# Comparison of point defects in crystals that contain oxygen by distance to the site's neighbours and change in volume per atom

This entry collects 9 point defects in crystals that contain oxygen. For each one, the distance to the site's neighbours and change in volume per atom were calculated with HSE06, and the runs were done in the unnamed plane-wave code.

```
crystal    crystal structure                      defect  mean distance to neighbours (Å)  change in volume (%)
IrO2                P4_2/mnm  Sr-doped, cell of 24 atoms                           2.2584                 6.143
SrCaRu2O6               Amm2   P-doped, cell of 30 atoms                           2.0054                 4.945
LiNbO3                   R3c  Gd-doped, cell of 40 atoms                           2.2371                 3.999
Zr3O                  P6_322  Cl-doped, cell of 24 atoms                           2.4608                 3.207
Cu2O                   Pn-3m  Re-doped, cell of 24 atoms                           1.8576                 1.492
TiO2                I4_1/amd  Zn-doped, cell of 30 atoms                           2.0415                 1.009
LaNbO4                I4_1/a                      25% Ce                           2.4918                −0.563
SrTiO3                I4/mcm  Ru-doped, cell of 40 atoms                           2.7260                −1.104
RuO2                  rutile                      25% Co                           1.9047                −4.062
```

The distance to the site's neighbours spans a range from 1.8576 Å for Re-doped Cu2O up to 2.7260 Å for Ru-doped SrTiO3, which mark the smallest and largest values in the set. If you sort the entries by distance to the site's neighbours, the change in volume per atom does not follow any clear pattern.